# Computed band gaps of crystals that contain indium

We calculated the band gaps of 6 crystals that contain indium with mBJ. The runs were done in VASP. The table below collects the results. We used structures relaxed previously with PBEsol. The mean atomic mass is not a computed result. It follows directly from the chemical formula.

| crystal | band gap (eV) | mean atomic mass (u) |
|---|---|---|
| AlGaIn2Sb4 (P-4m2) | 0.786 | 102 |
| Ga5InN6 (Cm) | 2.444 | 46 |
| AlInCu2O4 (C2/m) | 1.268 | 42 |
| InBO3 (R-3c) | 4.967 | 35 |
| Li2InBiS4 (C2/m) | 2.181 | 58 |
| Zn2AlIn3O8 (R-3m) | 3.694 | 45 |

InBO3 has the largest band gap in the table, at 4.967 eV. AlGaIn2Sb4 has the smallest, at 0.786 eV. In most cases, the crystals with a larger band gap have a lower mean atomic mass. The trend does not hold for Ga5InN6 and AlInCu2O4. Ga5InN6 has a band gap of 2.444 eV, which is larger than the 1.268 eV of AlInCu2O4. Its mean atomic mass of 46 u is still higher than the 42 u of AlInCu2O4. The 3 crystals that contain oxygen have a mean band gap of 3.310 eV. The remaining crystals average 1.804 eV.